For 19 silicon-doped crystals, change in volume per atom and distance to the site's neighbours were calculated with r2SCAN using the unnamed plane-wave code. The results are listed below.

| crystal | crystal structure | defect | change in volume (%) | mean distance to neighbours (Å) |
|---|---|---|---|---|
| LiC2O2 | C2/m | Si-doped, cell of 50 atoms | 1.62 | 1.5536 |
| AlBN2 | Pmc2_1 | Si-doped, cell of 64 atoms | 1.36 | 1.7979 |
| LiNbO3 | R3c | Si-doped, cell of 40 atoms | -0.60 | 1.8130 |
| Ba2SnO4 | I4/mmm | Si-doped, cell of 35 atoms | -3.25 | 1.8639 |
| Cu2GeSe3 | Imm2 | Si-doped, cell of 30 atoms | -0.73 | 2.3329 |
| TiC | rock salt | Si-doped, cell of 54 atoms | 2.04 | 2.3369 |
| ScGa2N3 | P6_3mc | Si-doped, cell of 48 atoms | 2.80 | 2.3869 |
| Li5NCl2 | R-3m | Si-doped, cell of 32 atoms | 10.08 | 2.4036 |
| AlGa7Pt4 | P-43m | Si-doped, cell of 48 atoms | -0.34 | 2.4744 |
| Y2O3 | Ia-3 | Si-doped, cell of 40 atoms | 2.33 | 2.5124 |
| AgPtBi2 | P-3m1 | Si-doped, cell of 36 atoms | -1.86 | 2.5631 |
| YN | rock salt | Si-doped, cell of 54 atoms | 2.32 | 2.6395 |
| Al2Ga5Sb7 | Imm2 | Si-doped, cell of 28 atoms | 0.59 | 2.6413 |
| Sn | diamond | Si-doped, cell of 32 atoms | -1.63 | 2.6536 |
| AlGa2In5Sb8 | Amm2 | Si-doped, cell of 32 atoms | 0.37 | 2.6607 |
| Y2CS | R-3m | Si-doped, cell of 28 atoms | 3.36 | 2.7378 |
| Al7AgPt5Ru2 | Cm | Si-doped, cell of 45 atoms | 0.31 | 2.8191 |
| Ca4In4SbAs3 | R3m | Si-doped, cell of 48 atoms | -0.89 | 2.9670 |
| Ca2In8Ag | P4/mmm | Si-doped, cell of 44 atoms | -0.74 | 3.2677 |

Across these crystals, distance to the site's neighbours and change in volume per atom vary without a clear connection. Distance to the site's neighbours is largest for Si-doped Ca2In8Ag (3.2677 Å) and smallest for Si-doped LiC2O2 (1.5536 Å).